Calculations with rev-vdW-DF2 in VASP 6.6.1 gave the volume per atom and density of 8 crystals that contain tellurium. These values are collected in the table. Unlike the other columns, the mean atomic mass is fixed by the formula. It was not calculated.

| crystal | structure | mean atomic mass (u) | volume per atom (Å³) | density (g/cm³) |
|---|---|---|---|---|
| GeSb2Te4 | Cm | 118.08 | 31.736 | 6.2 |
| WMoTe3Se | Imm2 | 123.59 | 24.230 | 8.5 |
| Zn2TeSe | R3m | 84.33 | 25.983 | 5.4 |
| Re2Te3Se | Imm2 | 139.03 | 24.087 | 9.6 |
| TiMo3Te8 | Imm2 | 113.04 | 25.464 | 7.4 |
| MoTe2 | CdI2 type | 117.05 | 25.460 | 7.6 |
| Zr4Te5SeS2 | Pm | 95.50 | 28.085 | 5.6 |
| Ti4Te7S | P3m1 | 93.06 | 26.141 | 5.9 |

- Where the volume per atom is larger, the density is mostly lower.
- GeSb2Te4 and Zn2TeSe break the tendency. With 31.736 Å³, the volume per atom of GeSb2Te4 is larger than the 25.983 Å³ of Zn2TeSe. Its density, 6.2 g/cm³, is higher than the 5.4 g/cm³ of Zn2TeSe.
- GeSb2Te4 is denser than Zn2TeSe despite its larger volume per atom. The explanation lies in the atoms. Those of GeSb2Te4 average 118.08 u. Those of Zn2TeSe average 84.33 u. Since density is mass per atom over volume per atom, this settles it.
- For GeSb2Te4, the volume per atom is 31.736 Å³. No other crystal here reaches that. At the other end stands Re2Te3Se, with 24.087 Å³.
- The mean volume per atom is 25.051 Å³ for the 3 crystals that contain molybdenum. It is 27.206 Å³ for the remaining ones.